# Comparison of crystals of space group Pm-3n by lattice parameter a, formation energy and density of states near the Fermi level

Calculated values of lattice parameter a, formation energy and density of states near the Fermi level for 11 crystals of space group Pm-3n are collected in the table. All calculations used HSE06 and were run in the unnamed plane-wave code.

| crystal | a (Å) | formation energy (eV/atom) | DOS within 0.2 eV of the Fermi level (states/eV per atom) |
|---|---|---|---|
| Re3Sn | 5.0248 | 0.690 | 0.85 |
| Re3Ge | 4.8789 | 0.491 | 0.83 |
| Re3Si | 4.8218 | 0.218 | 0.72 |
| NiMo3 | 4.8338 | 0.155 | 0.76 |
| Mo3Sn | 5.0662 | 0.066 | 0.48 |
| Ta3Pd | 5.1633 | -0.213 | 0.72 |
| AlMo3 | 4.9188 | -0.246 | 0.37 |
| Nb3Sn | 5.2829 | -0.269 | 1.18 |
| Zr3Sn | 5.6253 | -0.380 | 1.16 |
| Ta3Rh | 5.1305 | -0.444 | 0.27 |
| Ta3Pt | 5.1622 | -0.508 | 0.91 |

At the top of the lattice parameter a scale stands Zr3Sn with 5.6253 Å, at the bottom Re3Si with 4.8218 Å. Crystals with a higher formation energy tend to have a smaller lattice parameter a.

The trend does not hold for Re3Sn relative to NiMo3. The formation energy is higher for Re3Sn (0.690 eV/atom) than for NiMo3 (0.155 eV/atom), while the lattice parameter a is larger for Re3Sn (5.0248 Å) than for NiMo3 (4.8338 Å). Of the crystals listed, 4 contain tin. Their lattice parameter a averages 5.2498 Å, that of the others 4.9870 Å. Moving down the group gives a steady rise in lattice parameter a: Re3Si 4.8218 Å, Re3Ge 4.8789 Å, Re3Sn 5.0248 Å.